## Values of reflectance at 589 nm and band gap calculated for crystals of four elements

For 16 crystals of four elements, the reflectance at 589 nm and band gap were calculated with PBEsol. The calculations were performed with GPAW, and the results are collected in the table.

| crystal | structure | reflectance at 589 nm (%) | band gap (eV) |
|---|---|---|---|
| VMnGaNi | F-43m | 55.82 | 0.0 |
| Co2NiCuO4 | P2/m | 45.37 | 0.0 |
| ZnBePb2As4 | I-42m | 42.63 | 0.0 |
| ZnIn2SnSb4 | I-42m | 40.87 | 0.0 |
| ZnIn2SnSb4 | Amm2 | 40.86 | 0.0 |
| Ca6SiSnO2 | P4/mmm | 40.83 | 0.0 |
| AlGa2Ag3S6 | P31c | 34.74 | 1.0 |
| Ga2InAgS4 | I4/m | 30.59 | 0.0 |
| CaAg2SiS4 | I222 | 28.48 | 0.4 |
| BaSrAs2O6 | Cm | 27.22 | 0.9 |
| AlAg2BS4 | I-4 | 25.25 | 2.0 |
| BaSrP2O6 | Cm | 23.31 | 1.1 |
| Na2AlBS4 | I-4 | 17.12 | 3.6 |
| SrCaRu2O6 | P4/mmm | 11.58 | 0.0 |
| KNa3H4S4 | P1 | 7.72 | 3.0 |
| K3NaH4S4 | P1 | 6.83 | 3.0 |

Of the crystals listed, VMnGaNi has the highest reflectance at 589 nm (55.82 %) and K3NaH4S4 the lowest reflectance at 589 nm (6.83 %). Where the band gap is larger, the reflectance at 589 nm is mostly lower.

This trend is not followed by AlGa2Ag3S6 and SrCaRu2O6. For AlGa2Ag3S6, the band gap is 1.0 eV and the reflectance at 589 nm is 34.74 %, while for SrCaRu2O6 they are 0.0 eV and 11.58 %. Thus the band gap of AlGa2Ag3S6 is larger, but its reflectance at 589 nm is higher. Among the crystals in the table, 3 contain sodium. Their mean reflectance at 589 nm is 10.56 %, while that of the others is 34.43 %.